## Crystals of space group I2_12_12_1 that contain sulfur: mean nearest-neighbour distance and lattice parameter b

The following table gives the mean nearest-neighbour distance and lattice parameter b for 7 crystals of space group I2_12_12_1 that contain sulfur. The values are results of PET-OMat-S calculations run in UPET 0.3.1. Unlike the other columns, the mean atomic mass is derived from the formula alone and not from the calculations.

\begin{tabular}{lrrr}
\hline
crystal & mean nearest-neighbour distance (Å) & mean atomic mass (u) & b (Å) \\
\hline
AlAgTeS & 2.47 & 73.6 & 6.30 \\
InCuTeS & 2.47 & 84.5 & 5.93 \\
ZnCdSeS & 2.46 & 72.2 & 5.85 \\
InAgTeS & 2.63 & 95.6 & 6.34 \\
Cd2SeS & 2.60 & 84.0 & 6.08 \\
AlCuTeS & 2.40 & 62.5 & 5.70 \\
InAuTeS & 2.60 & 117.9 & 6.15 \\
\hline
\end{tabular}

The crystals InAgTeS and AlCuTeS mark the two ends of the range in mean nearest-neighbour distance, with 2.63 Å and 2.40 Å, respectively. The mean atomic mass and the mean nearest-neighbour distance show a broad tendency to go together. Crystals with a higher mean atomic mass mostly also have a larger mean nearest-neighbour distance. The trend does not hold for all pairs. The mean atomic mass of InCuTeS is higher than that of Cd2SeS (84.5 u against 84.0 u), but its mean nearest-neighbour distance is smaller (2.47 Å against 2.60 Å). Along the series InCuTeS 2.47 Å, InAgTeS 2.63 Å, InAuTeS 2.60 Å, in which a single element is replaced by the next one down its group, the mean nearest-neighbour distance does not change monotonically.